# Sheets that contain platinum: calculated density of states near the Fermi level and energy above the bulk

The following table summarises density of states near the Fermi level and energy above the bulk for 12 sheets that contain platinum. The values were computed in GPAW at the PBE+D3(BJ) level.

| crystal | form | DOS within 0.2 eV of the Fermi level (states/eV per atom) | energy above the bulk (J/m²) |
|---|---|---|---|
| VPtSe3S | 2 layers | 0.378 | 0.63 |
| PtSe2 | 5 layers | 0.209 | 0.74 |
| NbPtSnS6 | single layer | 0.355 | 0.43 |
| Pt4TeSe7 | 2 layers | 0.231 | 0.78 |
| TaPtAs2Br2 | single layer | 0.487 | 0.44 |
| PtTeSe | 3 layers | 0.305 | 0.94 |
| CdPtSb3 | 3 layers | 0.512 | 0.92 |
| PdPtAsI | 3 layers | 0.420 | 0.79 |
| Pt2Te2SeS | single layer | 0.255 | 0.86 |
| PtSeS | 5 layers | 0.171 | 0.76 |
| Pt2TeSe2S | 3 layers | 0.251 | 0.86 |
| TiPtTe3S | single layer | 0.267 | 0.58 |

No consistent tendency linking the density of states near the Fermi level to the energy above the bulk is observed in the table. Averaged over the 7 crystals that contain selenium, the density of states near the Fermi level is 0.257 states/eV per atom. For the remaining crystals the average is 0.408 states/eV per atom. At the ends of the range of the density of states near the Fermi level stand CdPtSb3 (0.512 states/eV per atom) and PtSeS (0.171 states/eV per atom).